Crystals that contain tantalum: product of resistivity and mean free path and volume per atom

The table lists product of resistivity and mean free path and volume per atom for 14 crystals that contain tantalum. All values were calculated with PBEsol in the unnamed code.

```
crystal      structure  resistivity × mean free path (×10⁻¹⁶ Ω m²)  volume per atom (Å³)
TaRu              Cmmm                                        7.10                  15.5
HfTaSi            Fmmm                                       14.26                  16.8
Ta2W             P-3m1                                        6.11                  16.9
ScTa5            P-62m                                       11.77                  18.6
TaWN              P3m1                                        6.33                  12.6
TaNbAl2         I4/mmm                                       11.80                  16.4
HfTaCN             R3m                                        8.84                  11.2
Ta5W              Cmmm                                        5.48                  17.3
TaZn2      cubic Laves                                       15.49                  14.3
TaV2MoGe2         P4mm                                       10.58                  14.6
TiTaSi4           F222                                       19.65                  14.1
TaAl         CsCl type                                        6.87                  16.3
TaNbN2          P4/mmm                                        4.77                  10.5
ZrTaSi          P4/nmm                                       16.59                  17.8
```

No clear relation between the volume per atom and the product of resistivity and mean free path is seen in this table. The product of resistivity and mean free path ranges from 4.77 ×10⁻¹⁶ Ω m² for TaNbN2 to 19.65 ×10⁻¹⁶ Ω m² for TiTaSi4.